Using UPET with PET-OMAD-S, we calculated the elastic constant C33, mean nearest-neighbour distance and transverse speed of sound of 15 crystals that contain platinum. The table summarizes the values. The mean atomic mass in the table is not a result of the calculations. It follows directly from the formula.

| crystal | C33 (GPa) | mean nearest-neighbour distance (Å) | transverse speed of sound (km/s) | mean atomic mass (u) |
|---|---|---|---|---|
| K2PtBr4 (P4/mmm) | 18.60 | 2.7034 | 1.3 | 84.70 |
| PtPbTeSe (R3m) | 60.90 | 2.7490 | 1.2 | 152.21 |
| AgPtBi2 (P-3m1) | 124.20 | 2.8222 | 1.4 | 180.23 |
| LaGa3Pt (I4mm) | 148.08 | 2.6102 | 1.8 | 108.63 |
| Al3Pt (P-6m2) | 223.90 | 2.6528 | 1.9 | 69.01 |
| Pt2BrN (P-4m2) | 237.48 | 2.1609 | 1.5 | 121.02 |
| Ag3Pt (P6_3/mmc) | 245.80 | 2.8167 | 1.9 | 129.67 |
| Cu2AgPt (R-3m) | 251.02 | 2.6511 | 2.1 | 107.51 |
| Cu5Pt3 (R-3m) | 302.68 | 2.6073 | 2.2 | 112.87 |
| Ta2PtW (P4/mmm) | 310.50 | 2.7800 | 2.0 | 185.20 |
| Pd2Pt2SiGe3 (I4mm) | 312.13 | 2.4974 | 1.9 | 106.12 |
| AlPt3 (I4/mcm) | 325.62 | 2.6481 | 2.2 | 153.06 |
| Pt6RhIr (P-6m2) | 392.58 | 2.7057 | 1.8 | 183.20 |
| Pt5Mo (P-62m) | 426.05 | 2.7281 | 2.0 | 178.56 |
| Co4CuPt3O8 (R-3m) | 611.36 | 1.9005 | 3.1 | 63.28 |

The elastic constant C33 and the transverse speed of sound mostly move in the same direction. A crystal with a higher elastic constant C33 usually also has a higher transverse speed of sound. One exception: Pt6RhIr has a higher elastic constant C33 than Cu2AgPt (392.58 GPa against 251.02 GPa), while the transverse speed of sound of Pt6RhIr is lower (1.8 km/s against 2.1 km/s). The same departure from the tendency is seen for Pt5Mo relative to Cu5Pt3. Pt5Mo has a higher elastic constant C33, 426.05 GPa as opposed to 302.68 GPa. Its transverse speed of sound is nevertheless lower, at 2.0 km/s compared with 2.2 km/s for Cu5Pt3. The mean elastic constant C33 is 388.35 GPa for the 3 crystals that contain copper, and 235.49 GPa for all the others.